Calculated electron affinity, ionisation energy and minimum direct gap of films with (001) faces

Here we turn to 7 films with (001) faces, whose electron affinity, ionisation energy and minimum direct gap were calculated with PBE. All calculations were made in GPAW, and the table below sets out the results. The crystal structures had been relaxed beforehand with another method, r2SCAN.

```
crystal      crystal structure    film  electron affinity (eV)  ionisation energy (eV)  minimum direct gap (eV)
MgF2(001)                 Pa-3   9.9 Å                     2.5                    8.18                     5.73
TaNO(001)               P2_1/c   5.2 Å                     4.7                    6.49                     1.81
ZnS(001)              P4_2/mnm  15.2 Å                     3.6                    6.04                     2.40
CsI3(001)                 Pnma   5.0 Å                     3.9                    6.03                     2.12
Ag4WO4(001)             I4/mmm   9.7 Å                     3.8                    5.23                     1.41
InCl(001)                 Cmcm  13.4 Å                     3.3                    5.01                     1.79
InAs(001)                 Pa-3  11.1 Å                     4.4                    4.75                     0.38
```

Of all the crystals in the table, MgF2(001) has the highest ionisation energy, 8.18 eV, and InAs(001) the lowest, 4.75 eV. As a broad tendency, the crystals with the higher ionisation energy are also those with the larger minimum direct gap, but the tendency admits exceptions. Exceptions exist, and TaNO(001) and ZnS(001) provide one. Although TaNO(001) has the higher ionisation energy of the two, 6.49 eV against 6.04 eV, its minimum direct gap of 1.81 eV is smaller than that of ZnS(001), 2.40 eV.